Calculated band gaps across crystals of three elements

Using HSE06 in VASP 6.6.1, we calculated the band gaps of 18 crystals of three elements, and the results are listed below. The structures used here had been relaxed beforehand with a different method, PBEsol. For mean atomic mass, the formula is all that is needed, so this column is not a calculated property.

| crystal | structure | band gap (eV) | mean atomic mass (u) |
|---|---|---|---|
| AlNO4 | P2_1 | 7.53 | 17.5 |
| HfSiO4 | F-43m | 6.36 | 45.1 |
| Y2Hf2O7 | C2/m | 5.98 | 58.8 |
| TiSnO4 | P6_3mc | 5.67 | 38.4 |
| La3ScO6 | R3 | 5.59 | 55.8 |
| Na6CdBr8 | Fm-3m | 4.68 | 59.3 |
| Al2BN3 | Immm | 3.60 | 17.8 |
| NaPO2 | Imm2 | 3.24 | 21.5 |
| LiCu7O4 | C2/m | 2.43 | 43.0 |
| Ba3In2O6 | I4/mmm | 2.29 | 67.1 |
| K5AgTe3 | P-62m | 1.95 | 76.2 |
| RbAgO | P4/nmm | 1.59 | 69.8 |
| Cd4TeS3 | Pmm2 | 1.43 | 84.2 |
| CuAgS | Cmcm | 1.09 | 67.8 |
| SrCaSn | Pnma | 0.59 | 82.1 |
| AlBSb2 | P-4m2 | 0.59 | 70.3 |
| Mn3GaN | Pm-3m | 0.00 | 49.7 |
| TaNbTe8 | P422 | 0.00 | 129.5 |

A similar mean atomic mass does not guarantee a similar band gap. For AlNO4 the values are 17.5 u and 7.53 eV, for Al2BN3 they are 17.8 u and 3.60 eV. On the whole, mean atomic mass and band gap pull in opposite directions here: where the mean atomic mass is higher, the band gap is usually smaller. Exceptions exist. Take K5AgTe3: its mean atomic mass, 76.2 u, is higher than that of Mn3GaN, 49.7 u. Yet its band gap, 1.95 eV, is larger than that of Mn3GaN, 0.00 eV. Splitting the table, the 9 entries that contain oxygen come out at a mean band gap of 4.52 eV, compared with 1.55 eV for the remainder.